**Calculated maximum atomic spin moment and gap between filled and empty levels for silicon-doped crystals**

This table lists maximum atomic spin moment and gap between filled and empty levels for 6 silicon-doped crystals, all calculated with r2SCAN in the unnamed plane-wave code. The geometries come from an earlier relaxation with PBE.

\begin{tabular}{lrrrr}
\hline
crystal & crystal structure & defect & max. spin moment of an atom (μB) & gap between filled and empty levels (eV) \\
\hline
InAlN2 & Cm & Si-doped, cell of 36 atoms & 0.201 & 0.041 \\
Mg3BN3 & P6\_3/mmc & Si-doped, cell of 56 atoms & 0.125 & 0.672 \\
Sc4AlInN6 & C2 & Si-doped, cell of 48 atoms & 0.194 & 0.377 \\
NaGe2N3 & Cmc2\_1 & Si-doped, cell of 36 atoms & 0.230 & 1.298 \\
Ti4Bi2O11 & C2/m & Si-doped, cell of 34 atoms & 0.111 & 1.214 \\
AlN & zinc blende & Si-doped, cell of 54 atoms & 0.191 & 0.000 \\
\hline
\end{tabular}

Sorting by maximum atomic spin moment doesn't put gap between filled and empty levels in any recognisable order here.